For 12 crystals that contain zinc, the Poisson's ratio and formation energy given below were calculated with SevenNet-0 using SevenNet 0.13.0.

| crystal | structure | Poisson's ratio | formation energy (eV/atom) |
|---|---|---|---|
| Mg3ZnO4 | P2/m | 0.2647 | −2.3873 |
| ZnSe | wurtzite | 0.3260 | −0.7204 |
| Zn4Te3Se | Pm-3m | 0.3317 | −0.2436 |
| ZnTe | wurtzite | 0.3383 | −0.4934 |
| MgZnO2 | P3m1 | 0.3410 | −2.0725 |
| Zn5Te3Se2 | Cm | 0.3416 | −0.5693 |
| Mg3Zn2CdTe6 | Pm | 0.3545 | −0.6916 |
| ZnCd2Co6Si3 | Cmmm | 0.3638 | −0.2563 |
| Zn2Ga2O5 | P6_3/mmc | 0.3674 | −1.6625 |
| MgZn3Cd2O6 | Cm | 0.3738 | −1.5126 |
| Zn3Al | P6_3/mmc | 0.4002 | 0.0165 |
| ZnCuO2 | P4/mmm | 0.4456 | −0.8806 |

The Poisson's ratio ranges from 0.2647 for Mg3ZnO4 to 0.4456 for ZnCuO2. The table shows no clear relation between formation energy and Poisson's ratio.